### Computed change in volume per atom and distance to the site's neighbours for point defects in crystals that contain copper

The change in volume per atom and distance to the site's neighbours of 14 point defects in crystals that contain copper were computed with r2SCAN. The unnamed code was used for all runs, and the table shows the results.

```
crystal     crystal structure                                         defect  change in volume (%)  mean distance to neighbours (Å)
GaCuSe2                 I-42d                      C-doped, cell of 32 atoms                  -2.5                           2.1795
CuMoO4                    P-1                      F-doped, cell of 24 atoms                  -1.1                           2.0240
Cu                        fcc                                        3.7% Be                  -0.9                           2.4931
Cu3Pd                    R-3m  25% Zn, −1% biaxial strain in the (111) plane                  -0.7                           2.5571
Al4CuPt3                   R3                     Li-doped, cell of 32 atoms                   0.3                           2.6486
CoCu2Ag                  P3m1                                         25% Fe                   0.6                           2.6549
CuScO2               P6_3/mmc                     Hf-doped, cell of 32 atoms                   0.7                           2.1007
Ga3InCu4O8               P2/m                                         25% Pd                   0.9                           1.9977
Al3Cu                  P4/mmm                     Cd-doped, cell of 32 atoms                   1.5                           2.9008
BaCu                 P6_3/mmc                                         25% Pd                   2.2                           2.5875
AlCu                     C2/m                                       6.67% Sn                   2.2                           2.7762
Ca2CuO3                  Immm                     In-doped, cell of 30 atoms                   3.4                           2.0473
Cu4O3                I4_1/amd                     Cd-doped, cell of 28 atoms                   3.5                           2.2004
CuPN2                   I-42d                                         25% Ge                  27.9                           2.3381
```

No clear link between the distance to the site's neighbours and the change in volume per atom appears in these results. The change in volume per atom ranges from -2.5 % for C-doped GaCuSe2 to 27.9 % for CuPN2 with 25% Ge.